This table holds calculated mean nearest-neighbour distance and formation energy for 9 crystals that contain titanium. The calculations used MACE-MPA-0 as implemented in MACE 0.3.16. Mean atomic mass is taken from the formula, not from the calculations.

```
crystal	mean atomic mass (u)	mean nearest-neighbour distance (Å)	formation energy (eV/atom)
Ti3N2O3 (Cmc2_1)	27.5	1.933	-2.410
TiGeO4 (Pnc2)	30.7	1.888	-2.443
ZrTiCrN3 (P3m1)	38.9	2.119	-1.287
Ti3Si (P4_2/n)	42.9	2.569	-0.502
La2ScTiO6 (I4/m)	46.7	2.113	-3.503
BaHfTi2O6 (R32)	50.8	2.056	-2.991
Ti3Ga (P6_3/mmc)	53.3	2.815	-0.329
TiBiO3 (R3m)	61.0	2.047	-2.170
Ti2CuAu (P4mm)	89.1	2.689	-0.298
```

Where the mean nearest-neighbour distance is larger, the formation energy is usually higher too. La2ScTiO6 has a larger mean nearest-neighbour distance than Ti3N2O3 (2.113 Å against 1.933 Å). Its formation energy is nevertheless lower: -3.503 eV/atom against -2.410 eV/atom.